**Table of maximum gap near the Fermi level and maximum atomic spin moment for point defects in crystals that contain oxygen**

Calculated maximum gap near the Fermi level and maximum atomic spin moment are given here for 16 point defects in crystals that contain oxygen. The method is PBE, and the program is VASP.

| crystal | crystal structure | defect | max. gap near the Fermi level (eV) | max. spin moment of an atom (μB) |
|---|---|---|---|---|
| ZrMnO3 | R3c | Ga-doped, cell of 40 atoms | 1.50 | 4.3 |
| FeBO3 | R-3c | B vacancy, cell of 39 atoms | 0.27 | 3.9 |
| CrCuGe2O6 | R3 | Co-doped, cell of 40 atoms | 0.45 | 2.8 |
| Mn3Zn2O8 | P6_3mc | Ag-doped, cell of 26 atoms | 0.46 | 2.8 |
| NaLi7O4 | P-43m | Co-doped, cell of 48 atoms | 1.84 | 1.8 |
| InNi2SbO6 | R3 | Sb-on-In antisite, cell of 40 atoms | 0.54 | 1.6 |
| Zn2SiO4 | I-42d | Cu-doped, cell of 28 atoms | 1.59 | 0.6 |
| ScGa3O6 | Cm | Ga vacancy (site 1 of 3), cell of 29 atoms | 2.28 | 0.6 |
| NbAlO4 | C2/m | N-doped, cell of 48 atoms | 2.12 | 0.5 |
| Mg3ZnO4 | C2/m | 12.5% N | 2.25 | 0.4 |
| ZrP2H2O6 | – | P vacancy, sheet, cell of 32 atoms | 2.47 | 0.4 |
| CaV2O6 | C2/m | 25% Mo | 2.46 | 0.4 |
| Mg2ZnO3 | Immm | 6.67% As | 0.95 | 0.3 |
| SiO2 | P6_322 | Cu interstitial, cell of 37 atoms | 1.70 | 0.3 |
| TiSi2O6 | C222 | In-doped, cell of 36 atoms | 3.82 | 0.1 |
| RbClO3 | R3m | Rb vacancy, cell of 34 atoms | 5.43 | 0.0 |

The maximum atomic spin moment ranges from 0.0 μB for the Rb vacancy in RbClO3 to 4.3 μB for Ga-doped ZrMnO3. Where the maximum atomic spin moment is larger, the maximum gap near the Fermi level is usually smaller. One exception is the Ga vacancy in ScGa3O6. Its maximum atomic spin moment of 0.6 μB exceeds the 0.3 μB of Mg2ZnO3 with 6.67% As. Its maximum gap near the Fermi level, 2.28 eV, is nevertheless larger than the 0.95 eV of Mg2ZnO3 with 6.67% As.